In SevenNet 0.13.0, with SevenNet-0, the Debye temperature, minimum optical phonon frequency and bulk modulus were calculated for 13 crystals of three elements, and the table reports the results.

\begin{tabular}{lrrrr}
\hline
crystal & structure & elastic Debye temperature (K) & min. optical phonon at Γ (cm⁻¹) & bulk modulus (GPa) \\
\hline
ZrCoP & half-Heusler & 348.60 & 201.7 & 166 \\
AlInO3 & R32 & 540.16 & 140.2 & 179 \\
Fe2CoNi5 & Pmmm & 367.82 & 127.0 & 168 \\
Zr3HfSi4 & Pm & 381.07 & 97.7 & 141 \\
Hf3Si3N8 & C2 & 451.06 & 86.5 & 173 \\
ZnSnO3 & R32 & 367.75 & 80.5 & 153 \\
MnCr2Sb3 & P-3m1 & 267.07 & 53.9 & 76 \\
WMo2N3 & P-3m1 & 521.77 & 51.1 & 374 \\
NaCuHg & P-6m2 & 139.92 & 43.4 & 24 \\
WMo2N & P6\_3/mmc & 287.61 & 40.4 & 270 \\
SnCO4 & P2 & 345.92 & 30.4 & 70 \\
MgPdTe4 & P2\_1/c & 121.46 & 22.0 & 42 \\
GaIn6As7 & R3m & 199.06 & 21.7 & 42 \\
\hline
\end{tabular}

The Debye temperature ranges from 121.46 K for MgPdTe4 to 540.16 K for AlInO3. The bulk modulus and the Debye temperature tend to rise together: crystals with a higher bulk modulus mostly show a higher Debye temperature. With a bulk modulus of 270 GPa, WMo2N exceeds Zr3HfSi4 (141 GPa) in this respect, yet the Debye temperature of WMo2N, 287.61 K, is lower than that of Zr3HfSi4, 381.07 K.